**Computed effective electron mass and band gap for a set of crystals that contain nitrogen**

Calculated values of the effective electron mass and band gap are presented for 12 crystals that contain nitrogen. The calculations were carried out with GPAW at the GLLB-SC level. Structural relaxation was carried out beforehand at the PBEsol level. The mean atomic mass listed in the table is obtained from the composition alone and not from the calculations.

| crystal | electron mass (mₑ) | mean atomic mass (u) | band gap (eV) |
|---|---|---|---|
| ZrSi5N8 (I-4) | 0.426 | 25 | 5.52 |
| Al2InBN4 (P-42m) | 0.277 | 29 | 3.40 |
| Si3GeSn2N8 (R3m) | 0.243 | 36 | 2.77 |
| ZrSi3GeSnN8 (R3m) | 0.231 | 34 | 2.18 |
| Mg2GeSnN4 (Pc) | 0.255 | 37 | 3.45 |
| Hf2SiN4 (Cc) | 1.304 | 63 | 4.12 |
| HfSiGe4N8 (R3m) | 0.223 | 44 | 3.14 |
| Sr2BIN2 (R-3m) | 0.429 | 57 | 5.17 |
| CdGeN2 (R-3m) | 0.118 | 53 | 0.82 |
| SiGe4SnN8 (R3m) | 0.208 | 39 | 3.21 |
| GaB2PN2 (P3m1) | 0.337 | 25 | 1.08 |
| ScAl3N4 (C2/m) | 0.837 | 23 | 4.18 |

On the whole, the data show a positive tendency, with a larger effective electron mass mostly found alongside a larger band gap. Comparing SiGe4SnN8 with GaB2PN2 illustrates a departure from the trend. With a band gap of 3.21 eV against 1.08 eV, SiGe4SnN8 might be expected to follow the pattern, yet its effective electron mass of 0.208 mₑ is smaller than the 0.337 mₑ found for GaB2PN2. Values of the band gap range from 0.82 eV for CdGeN2 to 5.52 eV for ZrSi5N8. Averaged over the 6 crystals that contain germanium, the band gap is 2.60 eV. For the other crystals the mean is 3.91 eV.